# Band gap, effective hole mass and effective electron mass for a set of crystals of space group R3m that contain tellurium

The following table gives band gap, effective hole mass and effective electron mass for each of 8 crystals of space group R3m that contain tellurium, as calculated at the GLLB-SC level in GPAW. These calculations start from structures that had previously been relaxed with PBE. These calculations say nothing about whether all of the crystals can be made, and some of them have so far been described only on paper.

| crystal | band gap (eV) | hole mass (mₑ) | electron mass (mₑ) |
|---|---|---|---|
| ZnCdTe2 | 1.19 | 0.192 | 0.08 |
| BaMgTeSe | 3.36 | 0.498 | 0.42 |
| Tl3SbTe3 | 1.31 | 0.814 | 0.22 |
| BaMgTeS | 3.37 | 0.564 | 0.45 |
| CdPbTe2 | 1.71 | 0.565 | 0.23 |
| TiSn3TeS7 | 0.42 | 0.860 | 0.67 |
| SnPbTeS | 0.65 | 0.149 | 0.16 |
| Zn3Be2Te3Se2 | 1.42 | 0.307 | 0.16 |

At the upper end of the effective electron mass column stands TiSn3TeS7 with 0.67 mₑ. At the lower end stands ZnCdTe2 with 0.08 mₑ. There is a general tendency for the effective hole mass to be larger in crystals whose effective electron mass is larger. Not every pair follows the rule. For BaMgTeSe the effective electron mass is 0.42 mₑ and for Tl3SbTe3 it is 0.22 mₑ, yet the effective hole mass of BaMgTeSe (0.498 mₑ) is smaller than that of Tl3SbTe3 (0.814 mₑ).